Ran 10 crystals that contain molybdenum in UPET with PET-OMat-S. The table lists the resulting Debye temperature and maximum zone-centre phonon frequency without LO shift.

```
crystal,structure,elastic Debye temperature (K),"max. phonon at Γ, no LO shift (cm⁻¹)"
Zr2TaMoB8,Pmmm,785,773
V3Mo2N5,R-3m,579,584
Ta2MoCN2,P-6m2,573,690
TiCo4Mo,Pmma,510,379
ZrHf2MoN4,P2/m,487,546
TiNbMo2O10,P4mm,406,826
TaWMoAs3,R3,399,265
Nb3AlNiMo3,Pmm2,397,337
Ti2RuMo,Heusler,361,258
Sr2CdMoS6,I4/m,245,368
```

Sorting by Debye temperature roughly sorts by maximum zone-centre phonon frequency without LO shift too. A higher Debye temperature mostly goes with a higher maximum zone-centre phonon frequency without LO shift. One case that does not fit: V3Mo2N5 against TiNbMo2O10. The Debye temperature of V3Mo2N5 is higher (579 K against 406 K). Its maximum zone-centre phonon frequency without LO shift is lower (584 cm⁻¹ against 826 cm⁻¹). A further exception is TaWMoAs3 versus Sr2CdMoS6. TaWMoAs3 has Debye temperature 399 K and maximum zone-centre phonon frequency without LO shift 265 cm⁻¹. Sr2CdMoS6 has Debye temperature 245 K and maximum zone-centre phonon frequency without LO shift 368 cm⁻¹. The higher Debye temperature goes with the lower maximum zone-centre phonon frequency without LO shift here too. TiNbMo2O10 and TaWMoAs3 barely differ in Debye temperature (406 K, 399 K). In maximum zone-centre phonon frequency without LO shift they are well apart (826 cm⁻¹, 265 cm⁻¹). Largest value of maximum zone-centre phonon frequency without LO shift is for TiNbMo2O10 (826 cm⁻¹). Smallest is for Ti2RuMo (258 cm⁻¹).